**Table of calculated band gaps: crystals that contain sulfur**

Using GPAW with TASK, we calculated the band gaps of 8 crystals that contain sulfur. The table summarizes the values. Structural relaxation was done in advance with PBEsol, and these calculations start from the relaxed structures. The mean atomic mass is taken from the formula of each crystal and was not calculated.

| crystal | structure | mean atomic mass (u) | band gap (eV) |
|---|---|---|---|
| MnS | Cmc2_1 | 43.50 | 3.03 |
| ZnS | zinc blende | 48.72 | 3.89 |
| Ba3SO2 | I4/mmm | 79.34 | 3.00 |
| PbS | rock salt | 119.63 | 1.26 |
| Sn3Se2S | P-3m1 | 91.02 | 0.00 |
| ZrS2 | P4_2/nmc | 51.78 | 1.43 |
| AgHS | Pmc2_1 | 46.98 | 2.20 |
| ZnS | P6_3mc | 48.72 | 3.93 |

In most cases, a higher mean atomic mass goes together with a smaller band gap. Comparing ZnS (P6_3mc) with MnS shows an exception. The mean atomic mass of ZnS (P6_3mc) is higher (48.72 u against 43.50 u), while its band gap is larger (3.93 eV against 3.03 eV).